Mean nearest-neighbour distance and formation energy for a set of crystals of space group Amm2 that contain phosphorus

For each of 12 crystals of space group Amm2 that contain phosphorus, the table shows the mean nearest-neighbour distance and formation energy. These figures were computed with PBE, using GPAW.

| crystal | mean nearest-neighbour distance (Å) | formation energy (eV/atom) |
|---|---|---|
| Au2PbSbP | 2.53 | 0.01 |
| AlIn3SbP3 | 2.52 | -0.02 |
| Au4GePbP4 | 2.39 | -0.08 |
| In4SbAs2P | 2.65 | -0.19 |
| Al4BiP3 | 2.44 | -0.36 |
| Al3GaAsP3 | 2.40 | -0.54 |
| Li2Ta2P3Cl3 | 2.54 | -0.61 |
| La2Be3As3P | 2.37 | -0.61 |
| Al4AsPN2 | 2.08 | -0.62 |
| Hf3P2Se2S | 2.59 | -0.98 |
| Sr2Zr2P3Cl3 | 2.67 | -1.41 |
| K4BiPO5 | 2.19 | -1.47 |

Between the mean nearest-neighbour distance and the formation energy, this table shows no clear connection.